**Formation energies for a set of crystals of 5 elements**

We consider here 13 crystals of 5 elements, whose formation energies were computed with LDA in VASP and are listed in the table that follows. Unlike the other columns, the mean atomic mass is fixed by the formula alone and was not calculated.

| crystal | structure | formation energy (eV/atom) | mean atomic mass (u) |
|---|---|---|---|
| LiLaTi4Pb2O12 | I4/mmm | -3.034 | 47 |
| Li4Fe4Te3SeS4 | P3m1 | -0.492 | 53 |
| Cd6Hg2Te6SeS | R3m | -0.331 | 122 |
| TiNbVMoO8 | Cm | -2.804 | 35 |
| Ba4ZrHfSi4O16 | P4 | -3.429 | 46 |
| Cr2WMoPb4O12 | I4/mmm | -1.978 | 70 |
| Zn5CdTe2Se3S | Cm | -0.559 | 80 |
| TaNbCr2Al2C2 | P3m1 | -0.348 | 57 |
| ZrHfCo2Ni2Si4 | C2/m | -0.869 | 62 |
| Al2Ga3BSb5As | Cm | -0.003 | 80 |
| AgAuHgSiSe4 | I-4 | -0.153 | 106 |
| NbGa4Fe2WGe4 | I-42m | -0.068 | 80 |
| LiTaNbAgO6 | R3 | -2.607 | 48 |

On the whole, crystals with a higher mean atomic mass also have a higher formation energy, though the tendency is not without exceptions. Compare Cd6Hg2Te6SeS with Al2Ga3BSb5As. With 122 u against 80 u, Cd6Hg2Te6SeS has a higher mean atomic mass, yet its formation energy of -0.331 eV/atom is lower than the -0.003 eV/atom of Al2Ga3BSb5As. The formation energy ranges from -3.429 eV/atom for Ba4ZrHfSi4O16 to -0.003 eV/atom for Al2Ga3BSb5As. If one separates the 5 crystals that contain oxygen from the others, the mean formation energy is -2.770 eV/atom in the first group and -0.353 eV/atom in the second.